Shear modulus and band gap of crystals that contain lithium from calculation

The table below gives the shear modulus and band gap for 11 crystals that contain lithium. All values were obtained from PBE calculations carried out in SIESTA.

```
crystal	shear modulus (GPa)	band gap (eV)
Li2LaGa (Heusler)	23	0.0
Li2MgBi (P4/mmm)	26	0.0
LiAl2Rh (Heusler)	59	0.0
BaLi5 (P6/mmm)	5	0.0
LiMg (CsCl type)	20	0.0
LiBiO3 (R-3)	22	0.8
NaLi2AgSe2 (P-4m2)	13	1.3
Li2PdH4 (I4/mmm)	12	1.3
Li3Cu2Cl5 (C2/m)	7	1.8
Li2PtH4 (I4/mmm)	16	1.9
Li2TaAsO6 (R-3)	107	2.2
```

The highest shear modulus in the table belongs to Li2TaAsO6 (107 GPa) and the lowest shear modulus to BaLi5 (5 GPa). Within this set, the band gap and the shear modulus show no clear relation to each other.